The table lists 6 point defects in crystals that contain zinc with their change in volume per atom and distance to the site's neighbours. All values come from SevenNet-0+D3(BJ) calculations run in SevenNet 0.13.0.

```
crystal     crystal structure                                                              defect  change in volume (%)  mean distance to neighbours (Å)
MgZn2Cd2O5                R3m                                          Ga-doped, cell of 30 atoms                -1.296                           1.8842
ZnS               zinc blende                                                            6.25% Au                 0.904                           2.4132
ZnSiAs2                 I-42d                                                              25% Ga                 1.229                           2.4337
Zn3CdSe4                 Pmm2  I-doped, +1.2% biaxial strain in the (100) plane, cell of 32 atoms                 1.236                           2.7796
ZnCd5Se6                   R3                                          Bi-doped, cell of 24 atoms                 1.782                           2.8342
ZnCdTe2                 P-4m2                     12.5% In, −2% biaxial strain in the (001) plane                 1.187                           2.8379
```

Now compare the change in volume per atom with the distance to the site's neighbours. Crystals whose change in volume per atom is larger mostly have a larger distance to the site's neighbours too. This is a tendency, not a strict rule. Not every pair follows this. For I-doped Zn3CdSe4, the change in volume per atom is 1.236 %, above the 1.187 % of ZnCdTe2 with 12.5% In. But the distance to the site's neighbours of I-doped Zn3CdSe4 is 2.7796 Å, which is smaller than the 2.8379 Å of ZnCdTe2 with 12.5% In. Bi-doped ZnCd5Se6 has the largest change in volume per atom here, 1.782 %. Ga-doped MgZn2Cd2O5 has the smallest, -1.296 %.